### Crystals that contain zinc: band gaps

For 21 crystals that contain zinc, the table reports the band gaps, computed at the RPBE+D3 level in GPAW. The crystal structures were relaxed beforehand with PBE. The mean atomic mass is not a calculated result. It follows directly from the chemical formula. It should be kept in mind that RPBE+D3 generally gives band gaps below the measured ones.

\begin{tabular}{lrrr}
\hline
crystal & structure & band gap (eV) & mean atomic mass (u) \\
\hline
MgZnSiGeN4 & P1 & 2.840 & 30.80 \\
Zn3CdO4 & P3m1 & 0.265 & 46.57 \\
ZnS & wurtzite & 2.219 & 48.72 \\
ZnTe & zinc blende & 1.244 & 96.49 \\
MgZn5O6 & Cm & 1.176 & 37.27 \\
MgZnSe2 & P3m1 & 1.720 & 61.91 \\
MgZnO2 & R-3m & 2.507 & 30.42 \\
MgZn5S6 & Cm & 2.364 & 45.30 \\
Ba2ZnBiAs & Ima2 & 0.434 & 124.79 \\
Mg2ZnO3 & C2/m & 2.963 & 27.00 \\
CaZnCdTe3 & P3m1 & 0.959 & 100.11 \\
ZnHgTeSe & Pmm2 & 0.000 & 118.14 \\
LiZnN & half-Heusler & 0.531 & 28.78 \\
ZnCdHgTe3 & P3m1 & 0.214 & 126.86 \\
MgZnAl4O8 & F-43m & 4.411 & 23.26 \\
MgZnSe2 & P6\_3mc & 1.724 & 61.91 \\
MgZnSeS & P3m1 & 1.820 & 50.18 \\
ZnBeO2 & I-42d & 2.708 & 26.60 \\
ZnCd2HgTe2Se2 & Pc & 0.253 & 112.99 \\
ZnBeCdTe3 & P3m1 & 1.192 & 94.93 \\
MgZnCdTe3 & P3m1 & 1.043 & 97.48 \\
\hline
\end{tabular}

The band gap and the mean atomic mass broadly move in opposite directions: where the band gap is larger, the mean atomic mass is usually lower. One case that departs from this is MgZnSe2 (P6_3mc), whose band gap of 1.724 eV exceeds the 0.531 eV of LiZnN, while its mean atomic mass of 61.91 u is higher than the 28.78 u of LiZnN.